A comparison of densities of states near the Fermi level in crystals that contain tin

In the following table, 14 crystals that contain tin are compared by their densities of states near the Fermi level. These values come from calculations with PBEsol in GPAW. A separate method, r2SCAN, was used to relax the crystal structures before these calculations were made. The column with the mean atomic mass follows from the formula alone and is not a calculated result.

\begin{tabular}{lrr}
\hline
crystal & mean atomic mass (u) & DOS within 0.2 eV of the Fermi level (states/eV per atom) \\
\hline
Si2Ge2SnC (Imm2) & 55 & 0.02 \\
Ti3Sn (P6\_3/mmc) & 66 & 1.11 \\
Si4GeSn3 (P2) & 68 & 0.04 \\
SnS (P4\_2/mmc) & 75 & 0.53 \\
CoCu2Sn (Heusler) & 76 & 0.82 \\
GeSnSe4 (Cmmm) & 85 & 0.39 \\
Ge5Sn3 (Cm) & 90 & 0.16 \\
In2SnSe4 (I-4m2) & 95 & 0.27 \\
CuAgPdSn (Pm) & 99 & 0.36 \\
Nb3Sn (Cu3Au type) & 99 & 1.03 \\
CuAg2Sn (P2\_1/m) & 99 & 0.26 \\
In3Cu2Au2Sn (Pmm2) & 123 & 0.33 \\
Be2GeSnBi4 (I-4) & 131 & 0.07 \\
Pt3Sn (Cu3Au type) & 176 & 0.30 \\
\hline
\end{tabular}

Among these crystals, the density of states near the Fermi level is highest for Ti3Sn (1.11 states/eV per atom) and lowest for Si2Ge2SnC (0.02 states/eV per atom). No clear tendency links the mean atomic mass to the density of states near the Fermi level in these results.